**Selenium vacancies and their gap between filled and empty levels, outward shift of the neighbours, maximum shift of a host atom and defect formation energy**

For 11 selenium vacancies, the gap between filled and empty levels, outward shift of the neighbours, maximum shift of a host atom and defect formation energy were calculated with PBEsol, using VASP 6.6.1. The results are given in the following table.

| crystal | crystal structure | defect | gap between filled and empty levels (eV) | mean outward shift of neighbours (Å) | max. shift of a host atom (Å) | defect formation energy (eV) |
|---|---|---|---|---|---|---|
| PdSeS | P2_1/c | Se vacancy, cell of 23 atoms | 0.0 | -0.17 | 0.54 | 1.664 |
| Bi2SeO2 | I4/mmm | Se vacancy, cell of 24 atoms | 0.0 | 0.01 | 0.04 | 2.624 |
| Ge2Sb2Se5 | – | Se vacancy (next to 3 Ge and 3 Sb), sheet, cell of 35 atoms | 0.0 | -0.08 | 0.36 | 2.041 |
| Pb2SeS | Pmmm | Se vacancy, +0.75% biaxial strain in the (100) plane, cell of 31 atoms | 0.0 | -0.10 | 0.11 | 2.067 |
| CdCu2GeSe4 | I-42m | Se vacancy, cell of 31 atoms | 0.1 | 0.44 | 0.98 | 1.873 |
| Cd3TeSeS | P3m1 | Se vacancy, −1.5% biaxial strain in the (0001) plane, cell of 23 atoms | 0.3 | -0.26 | 0.85 | 2.667 |
| BiSb3Te2Se4 | – | Se vacancy (site 3 of 4), sheet, cell of 19 atoms | 0.4 | -0.06 | 0.14 | 1.308 |
| NaCuSe | P4/nmm | Se vacancy, cell of 23 atoms | 0.8 | -0.35 | 1.16 | 2.648 |
| GaCd2AgSe4 | Pmn2_1 | Se vacancy (site 2 of 3), cell of 31 atoms | 0.9 | -0.59 | 1.25 | 2.385 |
| CsAsSe2 | P2_1/c | Se vacancy (site 4 of 4), cell of 31 atoms | 0.9 | -0.37 | 2.29 | 1.040 |
| Zn4SeS3 | P3m1 | Se vacancy, cell of 31 atoms | 1.3 | -0.25 | 0.48 | 3.304 |

The maximum shift of a host atom was largest for the Se vacancy in CsAsSe2, at 2.29 Å, and smallest for the Se vacancy in Bi2SeO2, at 0.04 Å. The outward shift of the neighbours and the maximum shift of a host atom tended to move in opposite directions: where the outward shift of the neighbours was larger, the maximum shift of a host atom was usually smaller. This did not hold for the Se vacancy in CdCu2GeSe4 and the Se vacancy in Pb2SeS. The outward shift of the neighbours of the Se vacancy in CdCu2GeSe4, 0.44 Å, exceeded that of the Se vacancy in Pb2SeS, -0.10 Å, but the maximum shift of a host atom of the Se vacancy in CdCu2GeSe4 was larger, at 0.98 Å against 0.11 Å.

The defects were treated as neutral, and their energies referred to atoms exchanged with the pure elements.